## Numerical results for crystals of space group P6/mmm: density, mean nearest-neighbour distance and density of states near the Fermi level

The following table holds the density, mean nearest-neighbour distance and density of states near the Fermi level of 14 crystals of space group P6/mmm. The values come from calculations in GPAW with LDA. The mean atomic mass requires no calculation. It is fixed by the formula.

| crystal | mean atomic mass (u) | density (g/cm³) | mean nearest-neighbour distance (Å) | DOS within 0.2 eV of the Fermi level (states/eV per atom) |
|---|---|---|---|---|
| SrGa2 | 76 | 5.2 | 2.77 | 0.46 |
| VB2 | 24 | 5.3 | 1.89 | 0.39 |
| ScNbB4 | 30 | 5.5 | 1.99 | 0.16 |
| NaIn2 | 84 | 5.8 | 3.02 | 0.40 |
| YC2 | 38 | 6.7 | 1.97 | 0.38 |
| NbB2 | 38 | 7.1 | 1.99 | 0.32 |
| NaAg2 | 80 | 7.3 | 2.75 | 0.26 |
| Al3Mo4 | 66 | 7.7 | 2.53 | 0.54 |
| LaZn5 | 78 | 7.7 | 2.65 | 0.40 |
| NiGe | 66 | 8.2 | 2.40 | 0.60 |
| CaPd5 | 95 | 9.3 | 2.68 | 0.82 |
| InCu2 | 81 | 9.5 | 2.54 | 0.21 |
| HfB2 | 67 | 11.6 | 2.02 | 0.10 |
| TaB2 | 68 | 12.7 | 1.98 | 0.31 |

As a tendency, the crystals with the larger mean nearest-neighbour distances also have the higher mean atomic masses. The tendency does not hold for SrGa2 compared with InCu2. Although the mean nearest-neighbour distance of SrGa2 is larger, at 2.77 Å against 2.54 Å, its mean atomic mass of 76 u is lower than the 81 u of InCu2. Likewise, Al3Mo4 has a larger mean nearest-neighbour distance than TaB2 (2.53 Å against 1.98 Å) and still shows a lower mean atomic mass (66 u against 68 u).